**Reading a table of films with (11-20) faces: minimum direct gap, electron affinity and ionisation energy**

The minimum direct gap, electron affinity and ionisation energy of 9 films with (11-20) faces appear in the table that follows. They come from calculations with PBE, carried out in CP2K 2026.2.

| crystal | crystal structure | film | minimum direct gap (eV) | electron affinity (eV) | ionisation energy (eV) |
|---|---|---|---|---|---|
| Li4PCl(11-20) | R-3m | 4.2 Å | 1.62 | 2.127 | 3.75 |
| GaInSbAs(11-20) | R3m | 8.8 Å | 0.79 | 3.944 | 4.74 |
| CdPbTe2(11-20) | R-3m | 9.0 Å | 1.24 | 4.041 | 4.76 |
| CdSiN2(11-20) | R3m | 9.5 Å | 0.38 | 4.666 | 5.01 |
| Si2Sn(11-20) | P-3m1 | 4.1 Å, H-capped | 2.05 | 2.957 | 5.01 |
| SiGe(11-20) | wurtzite | 5.9 Å, H-capped | 2.65 | 2.873 | 5.18 |
| AlAgTe2(11-20) | R-3m | 8.2 Å | 2.40 | 2.925 | 5.23 |
| GaInP2(11-20) | P3m1 | 8.1 Å | 1.66 | 3.842 | 5.51 |
| Zn2Cd2HgS5(11-20) | R3m | 8.1 Å | 1.57 | 4.294 | 5.87 |

- The electron affinity and the minimum direct gap broadly move in opposite directions: the crystals with a larger electron affinity are, for the most part, those with a smaller minimum direct gap.
- This does not hold for every pair. Although the electron affinity of Si2Sn(11-20) (2.957 eV) is larger than that of Li4PCl(11-20) (2.127 eV), the minimum direct gap of Si2Sn(11-20) is larger: 2.05 eV against 1.62 eV.
- The minimum direct gap is largest for SiGe(11-20) (2.65 eV) and smallest for CdSiN2(11-20) (0.38 eV).